For 14 crystals that contain thorium, the mean nearest-neighbour distance and density were computed at the PBEsol level with the unnamed code. The values are given in the table.

| crystal | structure | mean nearest-neighbour distance (Å) | density (g/cm³) |
|---|---|---|---|
| ThZn4Co | Cmcm | 2.5428 | 9.128 |
| Th3Au4 | R-3 | 2.9831 | 14.778 |
| ThY3P8 | Pm | 2.6352 | 5.451 |
| ThP2 | Pnma | 2.7305 | 7.727 |
| ThCN | C2/m | 1.9809 | 8.673 |
| ThIr3B2 | P6/mmm | 2.3921 | 16.793 |
| ThPS | P4/nmm | 2.8334 | 7.903 |
| ThZnSe3 | Cmcm | 2.6827 | 7.764 |
| Th2P2SeS | P2_1/m | 2.8314 | 8.175 |
| Th4As3PTe4 | I-42m | 3.0505 | 8.963 |
| ThTl3 | Cu3Au type | 3.3547 | 13.143 |
| ThNi2B2C | I4/mmm | 1.8803 | 9.458 |
| Th2MnN3 | Immm | 2.1226 | 11.184 |
| ThCl4 | I4_1/amd | 2.7127 | 4.641 |

Within this set of crystals, the density showed no clear dependence on the mean nearest-neighbour distance. The largest mean nearest-neighbour distance in the table was found for ThTl3, at 3.3547 Å, and the smallest for ThNi2B2C, at 1.8803 Å.

It should be kept in mind that such calculations did not determine whether each of these crystals can be made, as some are purely hypothetical.